# Mean nearest-neighbour distance and formation energy across crystals of two elements, as calculated

GPAW calculations at the MS2 level supplied the mean nearest-neighbour distance and formation energy of the 7 crystals of two elements collected here.

| crystal | mean nearest-neighbour distance (Å) | formation energy (eV/atom) |
|---|---|---|
| BN (NiAs type) | 1.7457 | 0.582 |
| LaAg (CsCl type) | 3.2779 | -0.222 |
| PdTe (NiAs type) | 2.7755 | -0.414 |
| TaPt (P4/mmm) | 2.7843 | -0.665 |
| TiO2 (P4_2/nmc) | 1.8996 | -3.017 |
| HfO2 (P4_2/nmc) | 2.0726 | -3.487 |
| ZrO2 (P4_2/nmc) | 2.0770 | -3.552 |

No other crystal in the table reaches the formation energy of BN, 0.582 eV/atom, and none falls below that of ZrO2, -3.552 eV/atom. No clear link between formation energy and mean nearest-neighbour distance emerges from these rows.

The 3 crystals that contain oxygen have a mean formation energy of -3.352 eV/atom, against -0.180 eV/atom for the rest. No simple trend in formation energy appears down the group: TiO2 -3.017 eV/atom, ZrO2 -3.552 eV/atom, HfO2 -3.487 eV/atom.